## Computed volume per atom and effective hole mass for a set of crystals that contain zinc

For 7 crystals that contain zinc, the volume per atom and effective hole mass given below were obtained from PBEsol calculations performed with SIESTA.

```json
[
  {"crystal": "Zn2GaIn3Te8", "structure": "C2", "volume per atom (Å³)": 32.6, "hole mass (mₑ)": 0.2},
  {"crystal": "ZnCdHg2S4", "structure": "P3m1", "volume per atom (Å³)": 23.4, "hole mass (mₑ)": 0.2},
  {"crystal": "ZrZnCu2Se3S", "structure": "P1", "volume per atom (Å³)": 22.1, "hole mass (mₑ)": 0.6},
  {"crystal": "MgZn2SeS2", "structure": "P3m1", "volume per atom (Å³)": 21.4, "hole mass (mₑ)": 0.4},
  {"crystal": "ZnS", "structure": "P3m1", "volume per atom (Å³)": 19.1, "hole mass (mₑ)": 0.4},
  {"crystal": "Mg3ZnCd2O6", "structure": "P1", "volume per atom (Å³)": 13.2, "hole mass (mₑ)": 0.8},
  {"crystal": "Mg2Zn5CdO8", "structure": "P1", "volume per atom (Å³)": 12.4, "hole mass (mₑ)": 0.7}
]
```

The data indicate an inverse tendency: where the effective hole mass is larger, the volume per atom is mostly smaller. An exception is ZrZnCu2Se3S: its effective hole mass (0.6 mₑ) is larger than that of ZnS (0.4 mₑ), yet its volume per atom (22.1 Å³) is larger than that of ZnS (19.1 Å³). The volume per atom ranges from 12.4 Å³ for Mg2Zn5CdO8 to 32.6 Å³ for Zn2GaIn3Te8. The mean volume per atom is 15.7 Å³ for the 3 crystals that contain magnesium and 24.3 Å³ for the rest of the set.